What follows are the calculated elastic constant C11, mean nearest-neighbour distance and maximum zone-centre phonon frequency without LO shift of 14 crystals that contain titanium. The method was PBE, and the program was the unnamed code.

```
crystal                   C11 (GPa)  mean nearest-neighbour distance (Å)  max. phonon at Γ, no LO shift (cm⁻¹)
TiZn3 (Cu3Au type)            124.7                               2.7729                                   249
TiZn2Ni2Au (P4mm)             140.5                               2.5703                                   238
TiAlCu2 (P4mm)                151.7                               2.5655                                   299
TiAl (P4/mmm)                 197.7                               2.8246                                   297
TiNiSi (half-Heusler)         264.9                               2.4151                                   328
Ca2ZrTiO6 (P4/mmm)            283.2                               2.1398                                   831
Ti2AlN3 (P6_3mc)              306.2                               1.9455                                   693
Ti3Ta3Cu2Ru4 (P-3m1)          312.6                               2.6839                                   237
TiNbAlC (P6_3mc)              315.8                               2.3224                                   637
Sr2TiNbO6 (P4/mmm)            337.1                               2.1463                                   635
YTiO3 (cubic perovskite)      337.8                               2.1029                                   669
Na2TiMoO6 (P4/mmm)            387.6                               2.0473                                   770
Ti2Mo2CN (I-4m2)              417.4                               2.0287                                   734
TiC (rock salt)               512.7                               2.1665                                   513
```

The elastic constant C11 is highest for TiC (512.7 GPa) and lowest for TiZn3 (124.7 GPa). As a rule, the mean nearest-neighbour distance is smaller where the elastic constant C11 is higher. Compare TiC with Ti2AlN3. The elastic constant C11 is 512.7 GPa for TiC and 306.2 GPa for Ti2AlN3. The mean nearest-neighbour distance is 2.1665 Å for TiC and 1.9455 Å for Ti2AlN3. So TiC has the higher elastic constant C11 but the larger mean nearest-neighbour distance. The 3 crystals that contain carbon have a mean elastic constant C11 of 415.3 GPa. The others average 258.5 GPa.